Mean nearest-neighbour distance and formation energy for a set of crystals of space group Pmn2_1

The table below gives the calculated mean nearest-neighbour distance and formation energy of 16 crystals of space group Pmn2_1, obtained with PET-OMat-S in UPET 0.3.1.

| crystal | mean nearest-neighbour distance (Å) | formation energy (eV/atom) |
|---|---|---|
| HfTiSi2 | 2.5336 | -0.784 |
| CrFeBAs | 2.1152 | 0.078 |
| Ga2In4Sb3As3 | 2.6497 | -0.169 |
| CrFeBSb | 2.1846 | 0.263 |
| SnPbCl4 | 2.7615 | -1.267 |
| CuAgAs2Se2 | 2.4520 | -0.085 |
| CrFeBP | 2.1331 | -0.210 |
| FeNiB2 | 1.9662 | -0.305 |
| Co2ReMoP2 | 2.2392 | -0.498 |
| GaInN2 | 2.0129 | -0.195 |
| Ta2VN3 | 2.1612 | -1.191 |
| ScTaSn2 | 2.8398 | -0.070 |
| TiWN | 2.0838 | -0.860 |
| ScNbRu2Si2 | 2.5352 | -0.764 |
| CoAgGe2 | 2.4504 | 0.072 |
| Cd2TeSe | 2.7322 | -0.531 |

At the top end, CrFeBSb reaches a formation energy of 0.263 eV/atom, and at the bottom end SnPbCl4 has -1.267 eV/atom. The mean nearest-neighbour distance and the formation energy do not appear to be related here in any clear way. The 3 crystals that contain chromium have a mean formation energy of 0.044 eV/atom, against -0.511 eV/atom for the rest. The formation energy increases step by step along CrFeBP -0.210 eV/atom, CrFeBAs 0.078 eV/atom, CrFeBSb 0.263 eV/atom, in which only one element changes down its group. CrFeBAs and TiWN have nearly the same mean nearest-neighbour distance (2.1152 Å and 2.0838 Å) but clearly different formation energies (0.078 eV/atom and -0.860 eV/atom). These calculations say nothing about whether every crystal here can be made, and some are known only on paper.